**Calculated maximum gap near the Fermi level and maximum atomic spin moment of point defects in crystals that contain silicon**

Table 1 lists the maximum gap near the Fermi level and maximum atomic spin moment of 10 point defects in crystals that contain silicon. I calculated all values with LDA in VASP 6.6.1.

\begin{tabular}{lrrrr}
\hline
crystal & crystal structure & defect & max. gap near the Fermi level (eV) & max. spin moment of an atom (μB) \\
\hline
Si3N4 & I-43d & Ga-doped, cell of 28 atoms & 3.847 & 0.068 \\
SiGeO4 & Pc & Ga-doped, cell of 24 atoms & 4.190 & 0.157 \\
Si3H & – & H vacancy, sheet, cell of 31 atoms & 0.361 & 0.209 \\
SiO2 & P4\_12\_12 & F interstitial, cell of 25 atoms & 5.250 & 0.234 \\
Mg2SiGeN4 & P2\_1 & Mg vacancy (site 1 of 2), cell of 31 atoms & 3.048 & 0.278 \\
La2Si3O9 & P6\_3/m & B-doped, cell of 28 atoms & 4.078 & 0.299 \\
Si5GeN8 & I-4 & Si vacancy (site 2 of 2), cell of 27 atoms & 2.810 & 0.414 \\
Li2Si2O5 & Ccc2 & N-doped, cell of 36 atoms & 4.098 & 0.468 \\
MgSiO3 & R-3 & Au-doped, cell of 70 atoms & 3.531 & 0.494 \\
Si2CO6 & C2 & 16.7\% N & 4.816 & 0.519 \\
\hline
\end{tabular}

- Knowing the maximum gap near the Fermi level of a crystal here gives no clear indication of its maximum atomic spin moment.
- Averaged over the 6 crystals that contain oxygen, the maximum gap near the Fermi level is 4.327 eV. For the other crystals the mean is 2.517 eV.
- Of the crystals in the table, the F interstitial in SiO2 has the largest maximum gap near the Fermi level, 5.250 eV, and the H vacancy in Si3H has the smallest, 0.361 eV.